## Crystals that contain osmium and their computed volume per atom and formation energy

Here we have 9 crystals that contain osmium. Their volume per atom and formation energy were computed with PET-OMat-S, using UPET. The mean atomic mass simply comes from the formula and is not an output of the calculations.

\begin{tabular}{lrrr}
\hline
crystal & mean atomic mass (u) & volume per atom (Å³) & formation energy (eV/atom) \\
\hline
In3Os (P4\_2/mnm) & 134 & 23.272 & 0.0197 \\
OsRe3 (Pm-3n) & 187 & 15.108 & 0.2188 \\
Lu3ScOs8 (P3m1) & 174 & 17.437 & -0.3944 \\
CoOsSb4 (P2/m) & 123 & 21.298 & -0.0722 \\
CoOs (CsCl type) & 125 & 12.568 & 0.3775 \\
Nb3Os (Pm-3n) & 117 & 17.383 & -0.2369 \\
AlOs3 (Fm-3m) & 149 & 14.436 & 0.2198 \\
OsMo3 (Pm-3n) & 120 & 15.499 & -0.0211 \\
GaOs3 (P6\_3/mmc) & 160 & 14.502 & 0.3758 \\
\hline
\end{tabular}

As a rule, crystals with a higher formation energy here have a smaller volume per atom, though not every pair follows it. The tendency does not hold for In3Os compared with Nb3Os. Although the formation energy of In3Os is higher, at 0.0197 eV/atom against -0.2369 eV/atom, its volume per atom of 23.272 Å³ is larger than the 17.383 Å³ of Nb3Os. Of all entries, In3Os has the largest volume per atom, at 23.272 Å³, and CoOs the smallest, at 12.568 Å³.